The table lists 9 point defects in crystals that contain sulfur with their gap between filled and empty levels, maximum shift of a host atom and defect formation energy. All values were calculated with PBE+D3(BJ) in GPAW.

```
crystal     crystal structure                                                      defect  gap between filled and empty levels (eV)  max. shift of a host atom (Å)  defect formation energy (eV)
HfS2                   P6_3mc                            S interstitial, cell of 25 atoms                                       0.6                          1.080                           3.7
W2Mo2Se3S5                 Pm  Se-on-Mo antisite (next to 5 S and 1 Se), cell of 24 atoms                                       0.0                          0.131                           6.0
TiSnS4                  P-3m1                          S-on-Sn antisite, cell of 24 atoms                                       0.3                          0.102                           2.5
SnSeS                    P3m1            Sn-on-S antisite (site 1 of 2), cell of 24 atoms                                       0.0                          0.102                           1.5
W2MoSe2S4                P3m1                  Se vacancy (site 1 of 2), cell of 35 atoms                                       0.2                          0.087                           2.8
Mo2TeSe2S                P3m1                  Se vacancy (site 1 of 2), cell of 23 atoms                                       0.0                          0.053                           3.2
WMoSeS3                  P3m1                   S vacancy (site 3 of 6), cell of 35 atoms                                       0.1                          0.031                           3.6
ZrSeS                    P3m1                          S-on-Se antisite, cell of 27 atoms                                       0.5                          0.025                          -0.5
Mo2SeS3                  P3m1                          S-on-Se antisite, cell of 24 atoms                                       0.7                          0.020                          -0.6
```

In general, a larger maximum shift of a host atom goes with a higher defect formation energy. The Sn-on-S antisite in SnSeS and the S vacancy in WMoSeS3 break the tendency. With 0.102 Å, the Sn-on-S antisite in SnSeS has a larger maximum shift of a host atom than the S vacancy in WMoSeS3, which has 0.031 Å. Yet the defect formation energy of the Sn-on-S antisite in SnSeS, 1.5 eV, is lower than that of the S vacancy in WMoSeS3, 3.6 eV. Likewise, the S-on-Sn antisite in TiSnS4 and the Se vacancy in Mo2TeSe2S run against the tendency. For the S-on-Sn antisite in TiSnS4, the maximum shift of a host atom is 0.102 Å and the defect formation energy is 2.5 eV. For the Se vacancy in Mo2TeSe2S, the values are 0.053 Å and 3.2 eV. So the S-on-Sn antisite in TiSnS4 has the larger maximum shift of a host atom but the lower defect formation energy. The mean defect formation energy is 4.1 eV for the 3 crystals that contain tungsten, and 1.6 eV for the others. Of all crystals in the table, the Se-on-Mo antisite in W2Mo2Se3S5 has the highest defect formation energy and the S-on-Se antisite in Mo2SeS3 the lowest. All defects here are neutral. The energies refer to exchange of atoms with the pure elements.